## Band gaps of crystals that contain lead

The band gaps of 11 crystals that contain lead, calculated at the PBE level with GPAW, are listed in the table. The geometries used here were obtained from an earlier relaxation with PBEsol. The values of the mean atomic mass are derived from the composition alone and are not results of the calculations. Calculations of this kind do not indicate whether all of the listed crystals can be prepared, and some have been proposed only in theory.

| crystal | structure | mean atomic mass (u) | band gap (eV) |
|---|---|---|---|
| ZrHfSiPbO8 | I-4m2 | 52.75 | 2.3 |
| HfPbBi2O6 | Pmm2 | 89.96 | 0.8 |
| HgPb5Te5S | Cm | 158.89 | 0.8 |
| ZnPb3Se4 | P3m1 | 125.36 | 0.7 |
| Zn2Pb2Te2SeS | P3m1 | 113.92 | 0.6 |
| Pb5TeSe4 | C2/m | 147.95 | 0.4 |
| SnPb2TeSe2 | I4mm | 136.44 | 0.2 |
| Sc2ZnPb | P4/mmm | 90.62 | 0.0 |
| Si5Ge5Pb2 | Pm | 76.50 | 0.0 |
| Sn2Pb2SeS3 | I4/mmm | 103.37 | 0.0 |
| V3Mn3Pb2 | P-6m2 | 91.50 | 0.0 |

The band gaps are not ordered in any evident manner by the mean atomic masses.